## Mean nearest-neighbour distance and density of crystals of three elements

The table lists the mean nearest-neighbour distance and density of 14 crystals of three elements, calculated with r2SCAN in VASP 6.6.1. Only the formula is needed for the mean atomic mass, so it does not depend on the calculations.

| crystal | structure | mean atomic mass (u) | mean nearest-neighbour distance (Å) | density (g/cm³) |
|---|---|---|---|---|
| Sr3CaPb12 | Im-3m | 174.3 | 3.494 | 9.3 |
| MnCdSe2 | R3m | 81.3 | 2.575 | 5.0 |
| CuGeP2 | Ama2 | 49.5 | 2.262 | 4.4 |
| W3GeO8 | Pmmm | 62.7 | 1.935 | 9.6 |
| Hg6Te5Se | Cmmm | 160.0 | 2.967 | 9.6 |
| TaNb4N5 | Cm | 62.3 | 2.225 | 9.5 |
| FeWO4 | P2/c | 50.6 | 1.894 | 7.6 |
| TaNbP2 | P1 | 84.0 | 2.532 | 8.8 |
| KLi3F4 | Pm-3m | 17.0 | 2.311 | 2.3 |
| TaNbS5 | Immm | 62.0 | 2.383 | 4.2 |
| KMgBi | P4/nmm | 90.8 | 3.217 | 4.5 |
| TiVN2 | P-3m1 | 31.7 | 2.082 | 5.8 |
| GeSnC4 | P3m1 | 39.9 | 1.823 | 6.0 |
| Cu2CN2 | I4/mmm | 33.4 | 1.587 | 4.6 |

Of all the crystals listed, Sr3CaPb12 has the largest mean nearest-neighbour distance (3.494 Å) and Cu2CN2 the smallest (1.587 Å). In most cases, a crystal with a larger mean nearest-neighbour distance also has a higher mean atomic mass. Against this tendency, KLi3F4 has a larger mean nearest-neighbour distance than FeWO4 (2.311 Å against 1.894 Å) and still a lower mean atomic mass (17.0 u against 50.6 u).